Calculated band gap, surface energy, electron affinity and ionisation energy for films that contain lead

Below are the band gap, surface energy, electron affinity and ionisation energy of 9 films that contain lead. The calculations used PBE as implemented in VASP.

| crystal | crystal structure | film | band gap (eV) | surface energy (J/m²) | electron affinity (eV) | ionisation energy (eV) |
|---|---|---|---|---|---|---|
| SrPbF4(11-20) | R-3m | 8.4 Å | 4.923 | 0.4 | 1.431 | 6.355 |
| SnPb4SeS4(100) | I4mm | 6.4 Å | 0.490 | 0.4 | 3.950 | 4.440 |
| PbF2(001) | Pnma | 7.8 Å | 4.411 | 0.2 | 2.193 | 6.605 |
| SnPbO2(110) | Imma | 5.9 Å | 1.216 | 0.4 | 3.215 | 4.431 |
| PbS(110) | rock salt | 4.2 Å | 1.785 | 0.2 | 3.036 | 4.821 |
| Sn4PbTe5(110) | I4/mmm | 9.7 Å | 0.416 | 0.2 | 3.835 | 4.250 |
| Pb3Se2S(11-20) | P-3m1 | 4.3 Å | 1.639 | 0.2 | 3.170 | 4.809 |
| CdPb3S4(11-20) | R-3m | 4.2 Å | 2.018 | 0.1 | 2.973 | 4.991 |
| Si5PbC6(10-10) | P31m | 14.4 Å | 1.564 | 2.3 | 4.310 | 5.874 |

The band gap ranges from 0.416 eV for Sn4PbTe5(110) to 4.923 eV for SrPbF4(11-20). The band gap and the electron affinity tend to move in opposite directions: a larger band gap usually comes with a smaller electron affinity. The tendency does not hold for Si5PbC6(10-10) and Sn4PbTe5(110). Although Si5PbC6(10-10) has a larger band gap (1.564 eV against 0.416 eV), its electron affinity of 4.310 eV is larger than the 3.835 eV of Sn4PbTe5(110). The 3 crystals that contain tin have a mean band gap of 0.707 eV, the others a mean of 2.723 eV.